Density and elastic constant C13: crystals of four elements

We calculated the density and elastic constant C13 of 8 crystals of four elements with PET-MAD-S 1.6, using UPET. The table collects the results.

```
crystal              density (g/cm³)  C13 (GPa)
RbYCdN2 (P-4m2)                4.409       11.0
Ga2InAsP2 (P3m1)               4.737       35.2
In2CuAsS2 (I-4m2)              5.095       52.2
CaMgBiF (P4/nmm)               5.434       32.4
Ga2InBi2P (I-4m2)              6.553       34.7
Zr2Mo2SiC3 (P6_3mc)            7.031      137.2
Hf2Ti2C3N (R3m)                9.337      116.5
Ta3V3GaGe (R3)                11.375      120.0
```

The density ranges from 4.409 g/cm³ for RbYCdN2 up to 11.375 g/cm³ for Ta3V3GaGe. Crystals with a higher elastic constant C13 mostly have a higher density too. CaMgBiF and Ga2InAsP2 are one counterexample. The elastic constant C13 of Ga2InAsP2 (35.2 GPa) is higher than that of CaMgBiF (32.4 GPa), but the density of Ga2InAsP2 (4.737 g/cm³) is lower than that of CaMgBiF (5.434 g/cm³). The same thing happens with In2CuAsS2 and Ga2InBi2P. The elastic constant C13 of In2CuAsS2 is higher (52.2 GPa against 34.7 GPa), but its density, 5.095 g/cm³, is lower than that of Ga2InBi2P, which is 6.553 g/cm³.